We calculated the effective hole mass and lattice parameter c of 6 crystals of space group I-42d that contain arsenic. The method was MS2, and the program was GPAW.

```
crystal	hole mass (mₑ)	c (Å)
CdSiAs2	0.178	10.951
ZnSiAs2	0.200	10.922
MgGeAs2	0.202	11.122
BeGeAs2	0.209	10.833
BeSiAs2	0.258	10.641
MgSiAs2	0.282	10.719
```

The table shows a trend. When the effective hole mass is larger, the lattice parameter c is mostly smaller. Compare MgGeAs2 and CdSiAs2: effective hole mass 0.202 mₑ and 0.178 mₑ, lattice parameter c 11.122 Å and 10.951 Å. Here the crystal with the larger effective hole mass has the larger lattice parameter c, against the trend. MgSiAs2 has the largest effective hole mass in the table, 0.282 mₑ. CdSiAs2 has the smallest, 0.178 mₑ.